### Lattice parameter a, density and formation energy across crystals of space group Pm-3 that contain antimony

Below are lattice parameter a, density and formation energy of 8 crystals of space group Pm-3 that contain antimony. None of the values is measured. They were computed in UPET 0.3.1 with PET-OMAD-S. The mean atomic mass column needs no calculation. The formula alone fixes it.

\begin{tabular}{lrrrr}
\hline
crystal & a (Å) & mean atomic mass (u) & density (g/cm³) & formation energy (eV/atom) \\
\hline
Nb6GaSb & 5.187 & 93.61 & 8.9 & -0.262 \\
Nb6SnSb & 5.249 & 99.74 & 9.2 & -0.277 \\
GaMo6Sb & 4.986 & 95.90 & 10.3 & -0.082 \\
V6AlSb & 4.818 & 56.80 & 6.7 & -0.196 \\
Nb6AlSb & 5.198 & 88.27 & 8.4 & -0.257 \\
Ta6SnSb & 5.246 & 165.77 & 15.3 & -0.123 \\
Nb6BiSb & 5.275 & 111.02 & 10.0 & -0.179 \\
Ta6AlSb & 5.198 & 154.31 & 14.6 & -0.152 \\
\hline
\end{tabular}

- The formation energy and the density tend to rise together. Crystals with a higher formation energy mostly have a higher density.
- V6AlSb and Nb6SnSb form an exception. V6AlSb has a higher formation energy (−0.196 eV/atom against −0.277 eV/atom). Its density is lower all the same (6.7 g/cm³ against 9.2 g/cm³).
- GaMo6Sb has the highest formation energy in the table: −0.082 eV/atom. Nb6SnSb has the lowest: −0.277 eV/atom.
- A mean formation energy of −0.244 eV/atom holds for the 4 crystals that contain niobium. The remaining ones average −0.138 eV/atom.